**Band gap and formation energy calculated for crystals of space group Immm that contain tin**

Listed here are 7 crystals of space group Immm that contain tin together with their band gap and formation energy, which were obtained from PBE calculations in SIESTA 5.4.2. No calculation is involved in the mean atomic mass, which follows from the composition given by the formula.

```
crystal    band gap (eV)  formation energy (eV/atom)  mean atomic mass (u)
SiGe2SnO8           1.41                      −1.638                 35.00
SiSn3Se8            0.00                      −0.126                 84.67
CuAg5Sn2            0.00                       0.103                105.04
SiSn3S8             0.00                      −0.301                 53.39
ZrHf2SnO8           2.20                      −2.983                 57.91
Si2GeSnO8           1.75                      −1.931                 31.29
GeSn3O8             0.16                      −1.467                 46.40
```

A mean band gap of 1.38 eV is found for the 4 entries that contain oxygen, while the remaining entries give 0.00 eV. There is a general tendency for the formation energy to be lower where the band gap is larger.